Here we look at 11 crystals that contain germanium. For each one the table gives shear modulus and maximum zone-centre phonon frequency without LO shift, calculated with SevenNet-0 using SevenNet.

| crystal | structure | shear modulus (GPa) | max. phonon at Γ, no LO shift (cm⁻¹) |
|---|---|---|---|
| HfSi2GeO8 | Immm | 125 | 922 |
| V2GeC | R3m | 45 | 512 |
| MoSiGe | Cmcm | 44 | 330 |
| BaGe2O5 | P-1 | 43 | 734 |
| Mg4SiGeO8 | I-4 | 40 | 875 |
| ZrHfGe2 | P4/mmm | 31 | 236 |
| Ti3Pt3Si2Ge | P-6 | 31 | 366 |
| NiPtSiGe | Pmn2_1 | 27 | 373 |
| NiPdGe2 | Pmn2_1 | 22 | 229 |
| Sr2GeTe3 | P-3m1 | 19 | 158 |
| Si3Ge3Sn2 | Pm | 17 | 337 |

For most crystals here, the shear modulus and the maximum zone-centre phonon frequency without LO shift change in the same direction. A higher shear modulus usually comes with a higher maximum zone-centre phonon frequency without LO shift. MoSiGe and NiPtSiGe go against this tendency. MoSiGe has the higher shear modulus of the two (44 GPa and 27 GPa), but its maximum zone-centre phonon frequency without LO shift of 330 cm⁻¹ is lower than that of NiPtSiGe, which is 373 cm⁻¹. Averaged over the 3 crystals that contain oxygen, the shear modulus is 69 GPa. Averaged over all other crystals, it is 30 GPa. The highest shear modulus in this set belongs to HfSi2GeO8, and the lowest shear modulus belongs to Si3Ge3Sn2. Their values are 125 GPa and 17 GPa.